# Crystals that contain indium: calculated transverse speed of sound, Young's modulus and minimum optical phonon frequency

For each of 14 crystals that contain indium, we calculated the transverse speed of sound, Young's modulus and minimum optical phonon frequency with MACE-MPA-0, using MACE 0.3.16.

| crystal | transverse speed of sound (km/s) | Young's modulus (GPa) | min. optical phonon at Γ (cm⁻¹) |
|---|---|---|---|
| YScIn2N4 (P2/m) | 3.5 | 202.02 | 85.3 |
| Sr2InPO6 (P4/mmm) | 3.7 | 189.03 | -575.7 |
| ScInO3 (Cc) | 3.4 | 172.44 | 89.2 |
| GaInTeS (Pm) | 1.5 | 26.88 | 41.6 |
| GaInTeSe (C2) | 1.4 | 22.88 | 24.6 |
| InCuGe2O6 (R3) | 3.0 | 148.98 | 86.8 |
| InCu7O4 (C2/m) | 1.2 | 23.10 | 36.9 |
| AlInCu2O4 (P2/m) | 3.0 | 139.21 | 91.0 |
| Ti2In (P6_3/mmc) | 3.0 | 148.65 | 50.4 |
| AlIn2As3 (Pm) | 2.2 | 63.67 | 43.0 |
| ZnIn2SiO6 (P-6m2) | 2.3 | 83.42 | 64.4 |
| Al3InO6 (C2/m) | 4.3 | 204.37 | 125.8 |
| AlGa4InN6 (Cm) | 4.0 | 234.08 | 103.2 |
| ScInSiSnO7 (P1) | 3.0 | 110.08 | 81.3 |

Sorting the table by minimum optical phonon frequency shows the Young's modulus mostly increasing along with it. ZnIn2SiO6 goes against the trend when set beside Sr2InPO6. Its minimum optical phonon frequency is higher, 64.4 cm⁻¹ against -575.7 cm⁻¹, while its Young's modulus is lower, 83.42 GPa against 189.03 GPa.

In the phonon table, any negative frequency should be taken as an imaginary one. A structure with imaginary frequencies is not stable in the form that was computed.